For 6 crystals of space group Pc that contain oxygen, the table gives the band gaps as calculated with LDA. The calculations were run in Quantum ESPRESSO. The crystal structures used here were relaxed beforehand with PBE. The mean atomic mass follows from the formula of each crystal, so it is known before any calculation is run.

```
crystal   mean atomic mass (u)  band gap (eV)
ReMoN2O2                  57.0           0.00
TiVO4                     27.1           0.00
HfWO4                     71.1           0.00
HfWO5                     63.2           0.89
ZrTiO4                    33.8           2.81
ZrHfO4                    55.6           3.70
```

For these crystals, the mean atomic mass does not follow the band gap in any clear way.